**Electronic permittivity and lattice parameter a for crystals of space group P3m1 that contain phosphorus**

Listed below are 11 crystals of space group P3m1 that contain phosphorus with their electronic permittivity and lattice parameter a. All values were calculated with PBE, using VASP.

| crystal | electronic relative permittivity | a (Å) |
|---|---|---|
| YAlP2 | 8.62 | 4.139 |
| Mg2PI | 6.52 | 4.056 |
| ScAlP2 | 8.79 | 4.032 |
| Al3As2P | 9.04 | 3.999 |
| Al2InP3 | 8.93 | 3.995 |
| Mg2PBr | 5.81 | 3.986 |
| Al3AsP2 | 8.57 | 3.945 |
| Al5GaP6 | 8.53 | 3.894 |
| AlGa2P3 | 9.76 | 3.893 |
| B3SbAsP | 10.36 | 3.460 |
| AlBPN | 7.36 | 3.173 |

There is no clear relation between the lattice parameter a and the electronic permittivity in this table. The 3 crystals that contain arsenic have a mean electronic permittivity of 9.32. The others average 8.04. Of the crystals listed, B3SbAsP has the highest electronic permittivity (10.36). The lowest belongs to Mg2PBr (5.81).